# Calculated defect formation energy, outward shift of the neighbours and density of states near the Fermi level for molybdenum vacancies

This file holds defect formation energy, outward shift of the neighbours and density of states near the Fermi level for 11 molybdenum vacancies. The values come from PBEsol calculations run in the unnamed plane-wave code.

| crystal | crystal structure | defect | defect formation energy (eV) | mean outward shift of neighbours (Å) | DOS within 0.4 eV of the Fermi level (states/eV per atom) |
|---|---|---|---|---|---|
| HfMoN2 | P-6m2 | Mo vacancy, cell of 31 atoms | 0.159 | 0.20 | 0.4 |
| NbMoN2 | P-6m2 | Mo vacancy, cell of 35 atoms | 0.054 | 0.07 | 0.2 |
| WMoN2 | P3m1 | Mo vacancy, cell of 35 atoms | 1.957 | 0.05 | 0.5 |
| MoN | P6_3mc | Mo vacancy (site 1 of 2), cell of 31 atoms | 0.208 | 0.00 | 0.4 |
| TaV2MoC4 | C2/m | Mo vacancy, cell of 31 atoms | 3.167 | −0.01 | 0.4 |
| RuMo2N3 | Cmc2_1 | Mo vacancy (site 2 of 2), cell of 35 atoms | 1.034 | −0.02 | 0.5 |
| Nb4WMo5 | P4/mmm | Mo vacancy (site 1 of 3), cell of 39 atoms | 3.102 | −0.02 | 0.7 |
| Ru7Mo | Cmm2 | Mo vacancy, cell of 31 atoms | 3.204 | −0.02 | 0.9 |
| MoB2 | P6_3/mmc | Mo vacancy, cell of 47 atoms | 2.127 | −0.04 | 0.3 |
| ZrMo2 | I4_1/amd | Mo vacancy, −0.8% biaxial strain in the (001) plane, cell of 23 atoms | 3.318 | −0.09 | 0.8 |
| V5Mo | P-3m1 | Mo vacancy, cell of 35 atoms | 3.077 | −0.12 | 1.4 |

The table shows a trend. Where the defect formation energy is higher, the outward shift of the neighbours is mostly smaller. Compare the Mo vacancy in TaV2MoC4 and the Mo vacancy in MoB2. The Mo vacancy in TaV2MoC4 has the higher defect formation energy, 3.167 eV against 2.127 eV. But its outward shift of the neighbours is larger, −0.01 Å against −0.04 Å. The defect formation energy is highest for the Mo vacancy in ZrMo2 and lowest for the Mo vacancy in NbMoN2. The values are 3.318 eV and 0.054 eV. All defects carry no charge. Atoms are exchanged with the pure elements when computing the energies.